Below: mean nearest-neighbour distance, band gap and density for 10 crystals of space group Cmc2_1 that contain silicon, as calculated with PBEsol in the unnamed code. The column for mean atomic mass came from the chemical formula alone, not from any calculation.

```
crystal      mean nearest-neighbour distance (Å)  mean atomic mass (u)  band gap (eV)  density (g/cm³)
Hf3CoNiSi3                                2.4243                    92           0.00             10.3
Zr2TaCo2Si3                               2.4075                    71           0.00              8.1
Ag2SiTe3                                  2.5823                   104           0.46              5.9
Ag2SiSe3                                  2.3722                    80           0.40              5.6
Si2SnC3                                   1.9327                    35           2.39              4.9
Si2Ge3Sn                                  2.4324                    65           0.15              4.7
Si3SnC2                                   2.0106                    38           0.00              4.5
Cu2SiS3                                   2.1686                    42           1.21              4.1
HfSiO4                                    1.6757                    45           4.91              3.3
Si2N2O                                    1.6693                    20           4.94              2.8
```

The table showed a tendency for the density to be lower in crystals whose band gap was larger. Against this tendency, the density of Ag2SiTe3 (5.9 g/cm³) was higher than that of Si3SnC2 (4.5 g/cm³), even though Ag2SiTe3 had the larger band gap (0.46 eV against 0.00 eV).